Crystals of space group P4/mmm: density of states near the Fermi level and volume per atom

Here we turn to 17 crystals of space group P4/mmm, whose density of states near the Fermi level and volume per atom were calculated with r2SCAN. All calculations were made in VASP, and the table below sets out the results.

| crystal | DOS within 0.2 eV of the Fermi level (states/eV per atom) | volume per atom (Å³) |
|---|---|---|
| NiPd | 1.3 | 12.9 |
| V6PdPt | 1.2 | 13.7 |
| LuPb2AsSe6 | 0.7 | 28.7 |
| ZnNiPd2 | 0.6 | 13.4 |
| Sc2ZnGa | 0.6 | 18.5 |
| In6Ni | 0.5 | 23.5 |
| AlNi | 0.4 | 11.7 |
| CoCu5 | 0.4 | 11.4 |
| Cd7Pb | 0.4 | 23.2 |
| TiNiSi4 | 0.3 | 14.6 |
| CdPd5As | 0.3 | 16.2 |
| Ba2RuSnO6 | 0.2 | 13.6 |
| CsPb4As3 | 0.2 | 35.7 |
| YMg2SbC | 0.1 | 19.6 |
| SbO2F | 0.1 | 14.6 |
| K2TiWO6 | 0.1 | 12.1 |
| CaYSbS | 0.0 | 27.2 |

For the crystals at hand, the volume per atom does not follow the density of states near the Fermi level in any recognisable way. The largest volume per atom in the table belongs to CsPb4As3 (35.7 Å³), the smallest to CoCu5 (11.4 Å³).